## Calculated defect formation energy, outward shift of the neighbours and maximum shift of a host atom for point defects in crystals that contain potassium

This table gives calculated defect formation energy, outward shift of the neighbours and maximum shift of a host atom for 9 point defects in crystals that contain potassium. All values come from PBE calculations that we run in VASP 6.6.1.

```
crystal      crystal structure                                              defect  defect formation energy (eV)  mean outward shift of neighbours (Å)  max. shift of a host atom (Å)
KS                       P-62m           S vacancy (site 2 of 2), cell of 35 atoms                           1.0                                  -0.2                           0.20
Rb3K3Au2O2               P-4m2    K-on-Rb antisite (site 1 of 2), cell of 30 atoms                          -0.1                                  -0.1                           0.08
K3BrCl2                  P-3m1                 Cl-on-Br antisite, cell of 36 atoms                          -0.3                                  -0.1                           0.08
KAu4Sn2                 I4/mcm                        Sn vacancy, cell of 27 atoms                           1.2                                   0.0                           0.26
KNaTe                     Pnma                        Te vacancy, cell of 23 atoms                           3.7                                   0.0                           0.13
K3TaNb2O9                 P4mm           O vacancy (site 3 of 6), cell of 29 atoms                           5.6                                   0.1                           0.10
KLaTe2                    R-3m                        Te vacancy, cell of 27 atoms                           3.9                                   0.1                           0.15
CsRbK2I2Br2              I-4m2  K vacancy (next to 4 Br and 2 I), cell of 31 atoms                           4.2                                   0.2                           0.36
RbKSn2O3                  R-3m                        Sn vacancy, cell of 27 atoms                           3.9                                   0.3                           0.57
```

Of all the crystals here, the Sn vacancy in RbKSn2O3 shows the largest outward shift of the neighbours, at 0.3 Å, while the S vacancy in KS shows the smallest outward shift of the neighbours, at -0.2 Å. Most crystals follow one pattern here: the higher the defect formation energy, the larger the outward shift of the neighbours. The O vacancy in K3TaNb2O9 does not follow this trend. Its defect formation energy is higher than that of the Sn vacancy in RbKSn2O3 (5.6 eV against 3.9 eV), but its outward shift of the neighbours is smaller (0.1 Å against 0.3 Å). For the outward shift of the neighbours, we find a mean of 0.1 Å among the 3 crystals that contain rubidium and a mean of 0.0 Å among the others.

Each defect is neutral, and its energy refers to exchange of atoms with the pure elements.